This table holds calculated values of the surface energy and mean nearest-neighbour distance for 10 films with (001) faces. All calculations used PBE and were run in SIESTA 5.4.2.

```
crystal       crystal structure    film  surface energy (J/m²)  mean nearest-neighbour distance (Å)
NiSi(001)                  Pnma   5.5 Å                   2.03                               2.2740
Ba2SnO4(001)             I4/mmm  13.3 Å                   0.59                               2.2898
NaLuO2(001)            I4_1/amd   5.0 Å                   0.91                               2.2167
Ba2CuO3(001)               Immm  19.4 Å                   0.46                               2.2297
PdF2(001)                rutile   8.7 Å                   0.58                               2.0454
ZrO2(001)              I4_1/amd  16.2 Å                   1.17                               2.0873
LiO2(001)                  Pnnm   6.6 Å                   0.48                               1.5757
VPt2(001)                  Immm  12.6 Å                   2.45                               2.6996
Na(001)                   Pm-3n   4.1 Å                   0.33                               3.2939
In3Ru(001)             P4_2/mnm   3.6 Å                   1.16                               2.7396
```

For these crystals, knowing the surface energy tells you little about the mean nearest-neighbour distance. The surface energy ranges from 0.33 J/m² for Na(001) to 2.45 J/m² for VPt2(001).